Table of change in volume per atom and maximum gap near the Fermi level for point defects in crystals that contain copper

Calculated values of change in volume per atom and maximum gap near the Fermi level are given below for 10 point defects in crystals that contain copper. All were obtained with PBEsol in the unnamed code.

```
crystal     crystal structure                                                               defect  change in volume (%)  max. gap near the Fermi level (eV)
Cu2ZnSnSe4              I-42m                                           Au-doped, cell of 32 atoms                  1.50                                0.22
CuPN2                   I-42d                                           Co-doped, cell of 32 atoms                  1.30                                1.49
ZnCu2SiSe4                I-4                                           Al-doped, cell of 32 atoms                  1.13                                0.50
Zn2GaCuS4               I-42m                                           Ag-doped, cell of 32 atoms                  0.94                                1.23
SrCu2SiS4               I-42m                                           Ge-doped, cell of 32 atoms                  0.89                                1.03
Cu2O                    Pn-3m                                           Mn-doped, cell of 24 atoms                  0.86                                0.27
CuAgBr2                 P-4m2                                           Te-doped, cell of 32 atoms                  0.85                                0.37
CuSbS2                   Pnma                                           In-doped, cell of 32 atoms                 -0.20                                0.37
CuBC4N4                 P-43m                                           Ga-doped, cell of 40 atoms                 -0.38                                2.42
K5CuSb2                  R-3m  S-doped, +1.2% biaxial strain in the (0001) plane, cell of 32 atoms                 -0.55                                0.62
```

No consistent tendency linking the change in volume per atom to the maximum gap near the Fermi level is observed in the table. The maximum gap near the Fermi level is largest for Ga-doped CuBC4N4, with 2.42 eV, and smallest for Au-doped Cu2ZnSnSe4, with 0.22 eV.